Each row of the table below is one of 8 point defects in crystals that contain phosphorus. The columns give the maximum shift of a host atom and defect formation energy, which we calculated with PET-OMAD-S in UPET.

```
crystal     crystal structure                                                                      defect  max. shift of a host atom (Å)  defect formation energy (eV)
AlGaSbP                   R3m                                         Ga-on-Al antisite, cell of 28 atoms                           0.03                          0.03
AlGaPN                   P3m1                                           P-on-N antisite, cell of 36 atoms                           0.33                          0.13
GaPt5P                 P4/mmm                          Ga-on-Pt antisite (11-fold site), cell of 28 atoms                           0.19                          0.31
Ga4InAs2P3                R3m                           In-on-Ga antisite (site 2 of 4), cell of 30 atoms                           0.15                          0.32
Ga2SbP                  P-4m2  Ga-on-Sb antisite, +1% biaxial strain in the (001) plane, cell of 32 atoms                           0.22                          1.18
Al2Ga4P5N                  C2                                           Ga interstitial, cell of 37 atoms                           0.22                          2.38
Al3P2N                   C222                                            P interstitial, cell of 25 atoms                           2.17                          2.44
AlInP2                 Pmc2_1                                                Al vacancy, cell of 31 atoms                           0.36                          4.93
```

The defect formation energy was highest for the Al vacancy in AlInP2 at 4.93 eV and lowest for the Ga-on-Al antisite in AlGaSbP at 0.03 eV. The maximum shift of a host atom and the defect formation energy tended to move together. Crystals whose maximum shift of a host atom was larger mostly had a defect formation energy that was higher. The trend did not hold for every pair. The P-on-N antisite in AlGaPN had the larger maximum shift of a host atom (0.33 Å against 0.15 Å), yet its defect formation energy (0.13 eV) was lower than that of the In-on-Ga antisite in Ga4InAs2P3 (0.32 eV). All defects were treated as neutral, and their energies were given for atoms exchanged with the pure elements.